## Computed lattice parameter b and density for a set of crystals of space group Pna2_1

Table 1 gives calculated values of lattice parameter b and density for 8 crystals of space group Pna2_1. The calculations used CHGNet 0.3.0 and were run in the chgnet package.

```
crystal   b (Å)  density (g/cm³)
Ga2O3    8.8069              5.9
Al2O3    8.3846              3.6
ZnSnN2   6.8299              6.3
LiInSe2  8.4143              4.3
MgSiN2   6.4444              3.1
ZnGeN2   6.4666              5.9
Sc2O3    9.2666              3.6
ZnSiN2   6.3096              4.8
```

- ZnSnN2 shows the highest density in the table, with 6.3 g/cm³. MgSiN2 lies at the other end, with 3.1 g/cm³.
- No systematic trend links the density to the lattice parameter b in this set.
- The series ZnSiN2 4.8 g/cm³, ZnGeN2 5.9 g/cm³, ZnSnN2 6.3 g/cm³ differs only in one element, taken from successive rows of one group. Along it, the density increases at each step.